### Results for crystals of space group I-4m2 that contain arsenic: volume per atom, elastic constant C11 and elastic constant C33

I used MACE 0.3.16 with MACE-MPA-0 to calculate the volume per atom, elastic constant C11 and elastic constant C33 for 14 crystals of space group I-4m2 that contain arsenic. The table gives the values I obtained.

| crystal | volume per atom (Å³) | C11 (GPa) | C33 (GPa) |
|---|---|---|---|
| In2BAsP2 | 21.67 | 95 | 119.4 |
| Al3Ga4As6P | 23.10 | 133 | 98.6 |
| BaCuRuAs2 | 21.51 | 97 | 81.3 |
| HfCdAs2O8 | 12.70 | 204 | 336.6 |
| In5AsP4 | 27.25 | 108 | 87.5 |
| AlIn2SbAs2 | 29.30 | 87 | 72.9 |
| KFeNiAs2 | 19.88 | 80 | 44.2 |
| Ga5As4P | 23.06 | 126 | 95.0 |
| Ga5AsP2N2 | 17.40 | 125 | 111.0 |
| GaIn2SbAs2 | 29.80 | 80 | 66.8 |
| Al4GaSb2As3 | 25.66 | 109 | 91.0 |
| Al5SbAs2P2 | 23.27 | 136 | 110.9 |
| In5As2P3 | 27.80 | 103 | 84.1 |
| AlGa2SbAs2 | 25.44 | 102 | 90.3 |

There is a rough trend in the table. The crystals with a higher elastic constant C11 usually also have a higher elastic constant C33. I noticed at least one case that does not fit. With 109 GPa, the elastic constant C11 of Al4GaSb2As3 is higher than the 95 GPa of In2BAsP2, but the elastic constant C33 of Al4GaSb2As3 is lower, at 91.0 GPa against 119.4 GPa. For the 5 crystals that contain indium, I got a mean elastic constant C11 of 95 GPa, compared with 124 GPa for all other crystals in the table.